### Calculated isotopically pure lattice thermal conductivity at 300 K, maximum zone-centre phonon frequency without LO shift and mean nearest-neighbour distance for crystals that contain titanium

Computed values of the isotopically pure lattice thermal conductivity at 300 K, maximum zone-centre phonon frequency without LO shift and mean nearest-neighbour distance are given for 9 crystals that contain titanium. We used r2SCAN within the unnamed code.

| crystal | structure | lattice thermal conductivity at 300 K, single isotopes (W/(m K)) | max. phonon at Γ, no LO shift (cm⁻¹) | mean nearest-neighbour distance (Å) |
|---|---|---|---|---|
| TiSi3O8 | Cmmm | 26 | 924.04 | 1.79 |
| Ti3N2O3 | Cmcm | 10 | 742.22 | 1.96 |
| TiO2 | P2_1/c | 10 | 795.47 | 1.91 |
| TiGeO4 | Pmc2_1 | 9 | 903.64 | 1.81 |
| Ba2TiSnO6 | Fm-3m | 8 | 755.04 | 2.17 |
| TiSnO4 | I4_1md | 7 | 780.43 | 1.97 |
| HfTiGe2O8 | I-4 | 6 | 808.75 | 1.82 |
| Hf3TiO8 | P-43m | 4 | 749.56 | 1.99 |
| SrTi2PbO6 | Pmm2 | 4 | 723.36 | 2.02 |

The maximum zone-centre phonon frequency without LO shift reaches its maximum of 924.04 cm⁻¹ for TiSi3O8. Its minimum, 723.36 cm⁻¹, belongs to SrTi2PbO6. Crystals with a higher maximum zone-centre phonon frequency without LO shift tend to have a smaller mean nearest-neighbour distance. The trend is not strict. An exception appears for Ba2TiSnO6 and Ti3N2O3. Their maximum zone-centre phonon frequencies without LO shift are 755.04 cm⁻¹ and 742.22 cm⁻¹, so the maximum zone-centre phonon frequency without LO shift of Ba2TiSnO6 is higher. Their mean nearest-neighbour distances are 2.17 Å and 1.96 Å, so the mean nearest-neighbour distance of Ba2TiSnO6 is larger.